Below are 8 films that contain aluminium. For each, the electron affinity and band gap are given. The values come from r2SCAN+D3(BJ) calculations in GPAW 26.7.0. The crystal structures were relaxed beforehand with a different method, r2SCAN.

| crystal | crystal structure | film | electron affinity (eV) | band gap (eV) |
|---|---|---|---|---|
| AlP(10-10) | wurtzite | 6.7 Å | 3.807 | 2.2 |
| AlGa4As5(010) | Cm | 8.1 Å | 3.967 | 1.4 |
| AlGa2SbAs2(100) | I-4m2 | 8.2 Å | 3.970 | 1.0 |
| AlGa2As2P(010) | Imm2 | 7.9 Å | 4.061 | 1.4 |
| AlGaPN(11-20) | P3m1 | 8.7 Å | 4.093 | 1.1 |
| AlIn2As3(100) | I-4m2 | 10.5 Å | 4.108 | 1.1 |
| AlGaInP3(010) | Cm | 5.9 Å | 4.797 | 0.9 |
| Al3As2P(11-20) | P3m1 | 6.0 Å | 4.995 | 0.6 |

Al3As2P(11-20) has the largest electron affinity in the table, 4.995 eV. AlP(10-10) has the smallest electron affinity, 3.807 eV. The band gap and the electron affinity tend to move in opposite directions. A larger band gap usually comes with a smaller electron affinity. An exception: AlGaPN(11-20) has a larger band gap than AlGa2SbAs2(100) (1.1 eV against 1.0 eV). Its electron affinity is larger all the same (4.093 eV against 3.970 eV).